## Density of states near the Fermi level, band gap and volume per atom calculated for crystals that contain scandium

The table below gives density of states near the Fermi level, band gap and volume per atom for 12 crystals that contain scandium. All values were obtained from LDA calculations carried out in CP2K.

| crystal | DOS within 0.2 eV of the Fermi level (states/eV per atom) | band gap (eV) | volume per atom (Å³) |
|---|---|---|---|
| Sc2BN3 (P-3m1) | 0.02 | 0.00 | 8.98 |
| CuScO2 (P4/mmm) | 0.28 | 0.00 | 9.94 |
| ScN (rock salt) | 0.04 | 0.00 | 10.87 |
| YSc2N3 (I4/mmm) | 0.03 | 0.00 | 12.00 |
| ScCu2Si2 (I4/mmm) | 0.22 | 0.00 | 13.90 |
| Sc4CCl4O (P2/m) | 0.28 | 0.00 | 16.35 |
| Sc3ZnC (Pm-3m) | 1.51 | 0.00 | 17.17 |
| Sc6GaBiC2 (P4/mmm) | 0.47 | 0.00 | 17.29 |
| Sc6FeTe2 (P-62m) | 1.02 | 0.00 | 20.24 |
| Sc4Te3 (R-3m) | 0.72 | 0.00 | 24.32 |
| ScGaGe2Te5 (R3m) | 0.40 | 0.00 | 26.78 |
| ScIn2BiP2 (P-6m2) | 0.57 | 0.00 | 28.40 |

The density of states near the Fermi level and the volume per atom broadly rise together: a higher density of states near the Fermi level usually goes with a larger volume per atom. Sc3ZnC runs against this trend. Its density of states near the Fermi level is higher than that of ScGaGe2Te5 (1.51 states/eV per atom against 0.40 states/eV per atom), yet its volume per atom is smaller (17.17 Å³ against 26.78 Å³). One more departure from the trend concerns CuScO2 and YSc2N3, where the crystal with the higher density of states near the Fermi level, CuScO2 at 0.28 states/eV per atom against 0.03 states/eV per atom, does not have the expected volume per atom: its value of 9.94 Å³ is smaller than the 12.00 Å³ found for YSc2N3. The largest volume per atom in the table belongs to ScIn2BiP2 (28.40 Å³), and the smallest to Sc2BN3 (8.98 Å³). Averaged over the 3 crystals that contain tellurium, the volume per atom is 23.78 Å³. For the remaining crystals, the average is 14.99 Å³.